### Crystals that contain gallium: density and minimum direct gap

The table lists density and minimum direct gap for 9 crystals that contain gallium, calculated with mBEEF in VASP. The column for mean atomic mass is derived from the composition alone.

```
crystal                    density (g/cm³)  mean atomic mass (u)  minimum direct gap (eV)
Ga4Sb3P (P-43m)                       5.31                    84                      0.4
Al2GaSb3 (I-4m2)                      4.61                    81                      1.1
GaAlAs2 (R3m)                         4.48                    62                      1.3
Al2GaAs3 (I-4m2)                      4.21                    58                      1.8
LaGaO3 (cubic perovskite)             7.34                    51                      4.3
LiGaSnS4 (I-4)                        3.20                    46                      2.8
Al2GaAsP2 (Imm2)                      3.40                    43                      2.1
GaAlP2 (I-42d)                        3.22                    40                      2.2
Al2GaP3 (I-4m2)                       2.94                    36                      2.3
```

A larger minimum direct gap is mostly accompanied by a lower mean atomic mass. LaGaO3 and GaAlP2 deviate from this tendency. LaGaO3 has the larger minimum direct gap of the two (4.3 eV against 2.2 eV), yet its mean atomic mass is higher than that of GaAlP2 (51 u against 40 u).